### Table of density of states near the Fermi level and net spin moment per atom for films that contain iron

The table covers 16 films that contain iron. Each row gives the density of states near the Fermi level and net spin moment per atom as calculated with WC in FLEUR. Before these calculations, the structures had been relaxed with PBEsol.

```
crystal         crystal structure                     film  DOS within 0.2 eV of the Fermi level (states/eV per atom)  net moment per atom (μB)
FeCo(11-20)                  R-3m                    7.5 Å                                                       1.24                      2.12
Fe3Ni(010)                   Cmmm                    3.9 Å                                                       1.21                      2.25
FeCo2Ni(110)               P4/mmm                    6.9 Å                                                       1.20                      1.72
Fe2CoNi(100)                 Pmma                    7.0 Å                                                       1.18                      1.91
CrFe2(10-10)                    –  10 Å, Fe at the surface                                                       1.08                      1.29
FeRu2Sn(110)              Heusler                    6.5 Å                                                       1.06                      0.88
Fe5Co3Ru2(110)                  –  10 Å, Ru at the surface                                                       1.06                      1.95
FeNi(110)                  P4/mmm                    3.5 Å                                                       0.98                      1.79
FeNi3(111)             Cu3Au type                    6.0 Å                                                       0.98                      1.21
Fe4Co(001)                 I4/mmm                   21.1 Å                                                       0.97                      2.34
FeNi2(110)                 I4/mmm                    8.7 Å                                                       0.97                      1.34
Mn2Fe5Co3(110)                  –  10 Å, Mn at the surface                                                       0.95                      2.40
FeRh(110)               CsCl type                   12.6 Å                                                       0.94                      2.10
FeNiB(110)                   Fmmm                    7.1 Å                                                       0.82                      0.70
MnFeCo2(110)                    –   8 Å, Mn at the surface                                                       0.81                      2.27
FeCo2Si(110)              Heusler                    7.8 Å                                                       0.62                      1.24
```

Mn2Fe5Co3(110) has the largest net spin moment per atom in the table at 2.40 μB, and FeNiB(110) the smallest net spin moment per atom at 0.70 μB. For this set, knowing the net spin moment per atom tells you little about the density of states near the Fermi level. For the 8 crystals that contain cobalt, the mean net spin moment per atom comes to 1.99 μB, compared with 1.45 μB for all other entries.